### Electronic permittivity, Debye temperature and longitudinal speed of sound of crystals that contain titanium

The table lists 7 crystals that contain titanium with their electronic permittivity, Debye temperature and longitudinal speed of sound. All values come from PBE calculations run in Quantum ESPRESSO.

| crystal | electronic relative permittivity | elastic Debye temperature (K) | longitudinal speed of sound (km/s) |
|---|---|---|---|
| TiO2 (rutile) | 7.840 | 773.2 | 9.26 |
| TiO2 (P4_2/mnm) | 7.840 | 773.0 | 9.25 |
| CaTiO3 (cubic perovskite) | 6.193 | 754.7 | 9.01 |
| SrTiO3 (cubic perovskite) | 6.198 | 667.0 | 7.91 |
| BaTiO3 (R3m) | 5.504 | 354.7 | 4.97 |
| PbTiO3 (P4mm) | 6.105 | 316.5 | 3.98 |
| ZrTiPb2O6 (P4mm) | 6.094 | 287.6 | 3.90 |

CaTiO3 and PbTiO3 almost match in electronic permittivity: 6.193 against 6.105. In Debye temperature they differ clearly: 754.7 K against 316.5 K. Put the electronic permittivity next to the Debye temperature. Where the electronic permittivity is higher, the Debye temperature is mostly higher as well. Compare SrTiO3 with CaTiO3. The electronic permittivity is 6.198 for SrTiO3 and 6.193 for CaTiO3. The Debye temperature is 667.0 K for SrTiO3 and 754.7 K for CaTiO3. So here the trend breaks, since the Debye temperature of SrTiO3 is lower.